### Crystals of space group P-6m2 that contain arsenic, density of states near the Fermi level and volume per atom

Table of density of states near the Fermi level and volume per atom, calculated with optB88-vdW in CP2K, covering 7 crystals of space group P-6m2 that contain arsenic.

```
crystal    DOS within 0.2 eV of the Fermi level (states/eV per atom)  volume per atom (Å³)
TaMo3As4                                                         0.4                  17.1
InPbAsI2                                                         0.1                  43.3
TaWAs2Cl2                                                        0.6                  19.5
Zn4As2Se                                                         0.1                  25.1
Sc2AlAs3                                                         0.2                  20.6
Cd4As2Se                                                         0.1                  31.0
Zn3TlAs2P                                                        0.5                  22.9
```

The largest volume per atom in the table is that of InPbAsI2 (43.3 Å³), the smallest that of TaMo3As4 (17.1 Å³). On the whole, crystals with a higher density of states near the Fermi level have a smaller volume per atom, though not without exception. The trend fails for TaWAs2Cl2 and TaMo3As4. Although the density of states near the Fermi level of TaWAs2Cl2 is higher (0.6 states/eV per atom, against 0.4 states/eV per atom), its volume per atom is larger, at 19.5 Å³ against 17.1 Å³.

These calculations do not show whether all of these crystals can be made. Some exist only on paper.